Crystals of space group Pm-3m: calculated minimum optical phonon frequency and mean nearest-neighbour distance

The following table gives the minimum optical phonon frequency and mean nearest-neighbour distance of 18 crystals of space group Pm-3m, as calculated with PBE in Quantum ESPRESSO 7.5. Values of the mean atomic mass were taken from the chemical formula and did not come from the calculations.

```
crystal   min. optical phonon at Γ (cm⁻¹)  mean atomic mass (u)  mean nearest-neighbour distance (Å)
Fe3HgC                             121.59                    76                                2.125
Mn3ZnN                             159.35                    49                                2.046
Zn3CdF8                           -188.40                    38                                2.231
K8SeS3                              66.96                    41                                3.241
Mg3SnO4                           -202.62                    32                                2.292
LaB6                               181.61                    29                                1.858
ScRu3C                             123.37                    72                                2.205
YB6                                105.47                    22                                1.826
Ba3CaF8                            -33.74                    50                                2.543
Mg4Se3S                             80.35                    46                                2.721
BaB6                               184.09                    29                                1.951
Mg3PbF8                           -195.92                    36                                2.265
Ca3PCl3                             73.99                    37                                2.854
ZnNi3N                             143.51                    51                                2.038
HgRu3C                              75.88                   103                                2.220
La4SbP3                             41.47                    96                                3.095
Ba3CaCl8                           -43.17                    61                                3.052
Mg3ZnO4                            175.95                    25                                2.138
```

On the whole, the mean nearest-neighbour distance decreased as the minimum optical phonon frequency increased, so that crystals with a higher minimum optical phonon frequency mostly had a smaller mean nearest-neighbour distance. A comparison of K8SeS3 and Mg3SnO4 gave a contrary result: K8SeS3 had a higher minimum optical phonon frequency (66.96 cm⁻¹, against -202.62 cm⁻¹ for Mg3SnO4), but its mean nearest-neighbour distance was larger (3.241 Å, against 2.292 Å). A mean minimum optical phonon frequency of -139.35 cm⁻¹ was found for the 3 crystals that contain fluorine, and one of 85.85 cm⁻¹ for the rest.

The phonon frequencies were listed in the table, with imaginary frequencies given as negative numbers. Any such frequency meant that the structure was not stable as given.